We consider 11 crystals of three elements. Their band gaps were calculated with the unnamed plane-wave code at the r2SCAN level and are listed below. The mean atomic mass is not a result of the calculations. It follows directly from the chemical formula.

```
crystal          structure  mean atomic mass (u)  band gap (eV)
H3OF                  Pnma                     8            7.6
LiBH4               P6_3mc                     4            7.3
BaBrF               P4/nmm                    79            7.1
K2MoO4                C2/m                    34            4.8
Si3Ge3N8               P-6                    30            3.8
CsTlF4                Pbcm                    69            3.4
Rb2TiCl6             Fm-3m                    48            2.5
RbGeF3    cubic perovskite                    43            2.1
BiSeBr                Pnma                   123            2.0
GdRh2Si2            I4/mmm                    84            0.0
EuCd2As2             P-3m1                   105            0.0
```

On the whole, the crystals with the higher mean atomic mass are those with the smaller band gap. An exception is BaBrF. Its mean atomic mass of 79 u exceeds the 43 u of RbGeF3, but its band gap, 7.1 eV, is larger than that of RbGeF3, 2.1 eV.